We calculated electron affinity, ionisation energy and band gap for 6 films that contain oxygen. All values come from rVV10 calculations carried out in VASP. The geometries of the crystals come from an earlier relaxation with r2SCAN.

| crystal | crystal structure | film | electron affinity (eV) | ionisation energy (eV) | band gap (eV) |
|---|---|---|---|---|---|
| Ba2SnPbO6(100) | I4/m | 11.8 Å | 5.8 | 6.05 | 0.23 |
| In2O3(0001) | R-3c | 4.9 Å | 4.6 | 5.69 | 1.05 |
| LiInO2(110) | I4_1/amd | 6.1 Å | 4.1 | 5.65 | 1.56 |
| HfTiO4(010) | P2_12_12 | 7.6 Å | 4.1 | 6.63 | 2.53 |
| ThGeO4(110) | I4_1/amd | 12.8 Å | 3.8 | 7.17 | 3.37 |
| SrSO3(010) | P2_1/m | 10.5 Å | 1.9 | 5.94 | 4.00 |

In most pairs of crystals, the one with the larger band gap has the smaller electron affinity. Of all the entries, SrSO3(010) reaches the largest band gap and Ba2SnPbO6(100) the smallest, with 4.00 eV and 0.23 eV respectively.